## A table of band gap, mean nearest-neighbour distance and density for crystals of space group Imm2

Calculations with PBEsol+U in VASP provide the band gap, mean nearest-neighbour distance and density of the 7 crystals of space group Imm2 gathered in the table below. The mean atomic mass is listed alongside the calculated values, although it follows simply from the composition given by the formula.

| crystal | band gap (eV) | mean nearest-neighbour distance (Å) | density (g/cm³) | mean atomic mass (u) |
|---|---|---|---|---|
| Cd2HgSeS2 | 0.21 | 2.55 | 6.01 | 95 |
| Mg4CdSe4S | 2.05 | 2.54 | 3.58 | 56 |
| Zn4CdSe4S | 1.45 | 2.40 | 5.41 | 72 |
| ZnCd2SeS2 | 1.20 | 2.39 | 5.08 | 72 |
| Be4CdSe4S | 2.22 | 2.24 | 4.51 | 50 |
| ZnAl2Ga2CdO8 | 2.59 | 1.95 | 5.68 | 36 |
| ZnSiO3 | 3.28 | 1.82 | 5.54 | 28 |

The band gaps range from 0.21 eV for Cd2HgSeS2 up to 3.28 eV for ZnSiO3. A tendency can be seen between the two properties, in that a higher mean atomic mass usually comes with a smaller band gap.